# Formation energy and lattice parameter a of crystals of space group R-3m

Listed below are 7 crystals of space group R-3m with their formation energy and lattice parameter a, all calculated with PBE+D4 using VASP 6.6.1.

| crystal | formation energy (eV/atom) | a (Å) |
|---|---|---|
| NaHF2 | −2.29 | 3.49 |
| AgHF2 | −1.27 | 3.78 |
| CuCl2 | −0.52 | 3.49 |
| Bi2Se3 | −0.40 | 4.14 |
| Sb2Se3 | −0.27 | 4.02 |
| Bi2Te3 | −0.23 | 4.38 |
| Sb2TeSe2 | −0.20 | 4.11 |

The formation energy and the lattice parameter a tend to rise together across the table. An exception appears when CuCl2 is compared with AgHF2. With a formation energy of −0.52 eV/atom against −1.27 eV/atom, CuCl2 has the higher formation energy, while its lattice parameter a (3.49 Å) is smaller than that of AgHF2 (3.78 Å). The mean formation energy is −0.29 eV/atom for the 3 crystals that contain selenium and −1.08 eV/atom for the others. Of all entries, Sb2TeSe2 has the highest formation energy (−0.20 eV/atom) and NaHF2 the lowest formation energy (−2.29 eV/atom).